**Band gaps calculated for crystals that contain fluorine**

The table gives the band gaps calculated for 11 crystals that contain fluorine. The calculations were performed with VASP 6.6.1 at the PBE0 level. The structures used here were obtained from a preceding relaxation with r2SCAN. The mean atomic mass in the table is not a result of the calculations but follows directly from the chemical formula.

| crystal | mean atomic mass (u) | band gap (eV) |
|---|---|---|
| TiCoF6 (P4/mmm) | 27.60 | 0.000 |
| Cs2PtI3F3 (Fmm2) | 99.84 | 1.963 |
| Ag5Cl4F (I4/mmm) | 70.01 | 2.545 |
| Cs2PtBr3F3 (Fmm2) | 84.18 | 3.366 |
| Cs2PtCl3F3 (Fmm2) | 69.36 | 4.323 |
| Ti4Pb2O9F2 (C2/m) | 46.34 | 4.479 |
| Cs2PtH3F3 (Fmm2) | 57.88 | 4.684 |
| ScAg3Cl4F2 (I4/mmm) | 54.84 | 4.939 |
| Na2CrNiF7 (Imma) | 26.33 | 6.086 |
| Li3ScCl4F2 (I4/mmm) | 24.56 | 6.532 |
| Na3CrF6 (P-31c) | 23.50 | 6.857 |

On the whole, crystals with a higher mean atomic mass are found to have a smaller band gap. Contrary to this tendency, Cs2PtCl3F3 has a higher mean atomic mass than TiCoF6 (69.36 u against 27.60 u), while its band gap is larger (4.323 eV against 0.000 eV).